## Density of states near the Fermi level and Fermi velocity of crystals that contain palladium

WC calculations in SIESTA 5.4.2 gave the density of states near the Fermi level and Fermi velocity listed here for 9 crystals that contain palladium. The structures were relaxed beforehand with PBE, a different method. Mean atomic masses come from the formulas, not from the calculations.

| crystal | structure | DOS within 0.2 eV of the Fermi level (states/eV per atom) | mean atomic mass (u) | mean Fermi velocity (×10⁵ m/s) |
|---|---|---|---|---|
| Pd2SiGe | Pmm2 | 0.41 | 78.4 | 7.011 |
| PdBi | NiAs type | 0.49 | 157.7 | 8.601 |
| FeCoNiPd | Pmmm | 0.79 | 70.0 | 3.293 |
| FePd3 | Cu3Au type | 0.82 | 93.8 | 3.101 |
| FePd | R-3m | 0.94 | 81.1 | 3.611 |
| CoPd | R-3m | 1.17 | 82.7 | 3.356 |
| NiPd | R-3m | 1.67 | 82.6 | 2.758 |
| Ni2Pd | Immm | 1.71 | 74.6 | 2.320 |
| Ni3Pd | P-6m2 | 2.10 | 70.6 | 1.879 |

Where the density of states near the Fermi level is higher, the Fermi velocity is usually lower. Not all crystals follow this. FePd has a higher density of states near the Fermi level than FeCoNiPd (0.94 states/eV per atom against 0.79 states/eV per atom) but a higher Fermi velocity (3.611 ×10⁵ m/s against 3.293 ×10⁵ m/s). Averaged over the 4 crystals that contain nickel, the density of states near the Fermi level is 1.57 states/eV per atom. For the others it is 0.77 states/eV per atom. Ni3Pd tops the table in density of states near the Fermi level with 2.10 states/eV per atom, while Pd2SiGe is at the bottom with 0.41 states/eV per atom.